This table gives the longitudinal speed of sound and Grüneisen parameter of 13 crystals that contain chlorine. The figures were calculated, using PBEsol within VASP. Bear in mind that the mean atomic mass is a property of the formula alone and not an output of the calculations.

```
crystal	structure	longitudinal speed of sound (km/s)	mean atomic mass (u)	Grüneisen parameter at 300 K
Ag4Br3Cl	Pm-3m	3.18	88.33	2.6
Cs3BrCl2	P-3m1	2.67	91.59	2.3
RbCl	CsCl type	3.24	60.46	2.2
Na4ICl3	Pm-3m	3.81	40.65	2.1
BaCl2	Pnma	3.50	69.41	1.9
Cs2InAgCl6	Fm-3m	3.42	70.12	1.8
Rb2BrCl	P4/mmm	2.83	71.57	1.7
K2HCl	P4/mmm	4.24	28.66	1.6
CsRb3Cl4	Pm-3m	2.97	66.39	1.6
SrHCl	P4/nmm	4.64	41.36	1.6
K4H3Cl	Pm-3m	4.38	24.36	1.4
K2NiCl4	P4/mmm	3.36	39.81	1.4
CaCl2	Pbcn	4.41	36.99	0.8
```

The largest Grüneisen parameter in the table belongs to Ag4Br3Cl, at 2.6, and the smallest to CaCl2, at 0.8. As a general trend, a crystal with a larger Grüneisen parameter tends to have a higher mean atomic mass too. The trend does not hold for RbCl and Rb2BrCl. Although the Grüneisen parameter of RbCl is larger (2.2 against 1.7), its mean atomic mass of 60.46 u is lower than the 71.57 u of Rb2BrCl. If we separate out the 3 crystals that contain bromine, their mean Grüneisen parameter comes to 2.2, compared with 1.6 for the rest.